We look at 10 crystals that contain platinum. The table gives their density of states near the Fermi level, net spin moment per atom and degree of spin polarisation near the Fermi level. The values were calculated in VASP with r2SCAN+rVV10.

```
crystal             DOS within 0.2 eV of the Fermi level (states/eV per atom)  net moment per atom (μB)  degree of spin polarisation (%)
VPt2Te6 (C2/m)                                                           0.34                       0.2                               19
MnFePt2 (I-4m2)                                                          0.46                       0.1                               39
VPt2Se6 (C2/m)                                                           0.37                       0.2                               46
FePd2Pt (Pmmm)                                                           0.74                       1.1                               49
Mn3Pt (Cu3Au type)                                                       0.71                       3.1                               54
VPt2S6 (C2/m)                                                            0.40                       0.1                               64
VPtSe4 (P-3m1)                                                           0.43                       0.2                               72
VPtSe2S2 (P-3m1)                                                         0.50                       0.2                               73
Fe3Pt (Cu3Au type)                                                       0.97                       2.3                               75
Ni3Pt (Cu3Au type)                                                       1.24                       0.7                               76
```

There is a trend. A higher density of states near the Fermi level tends to go with a higher degree of spin polarisation near the Fermi level. FePd2Pt has a higher density of states near the Fermi level than VPtSe4 (0.74 states/eV per atom against 0.43 states/eV per atom). Yet its degree of spin polarisation near the Fermi level is lower: 49 % against 72 %. Of all the crystals, Ni3Pt has the highest density of states near the Fermi level. It is 1.24 states/eV per atom. At the other end stands VPt2Te6, with 0.34 states/eV per atom. Consider VPt2S6 0.40 states/eV per atom, VPt2Se6 0.37 states/eV per atom, VPt2Te6 0.34 states/eV per atom. Only one element is replaced, by the next one down the group. The density of states near the Fermi level goes down every time. Now group the crystals. Those that contain vanadium number 5. Their density of states near the Fermi level averages 0.41 states/eV per atom, against 0.82 states/eV per atom for the others.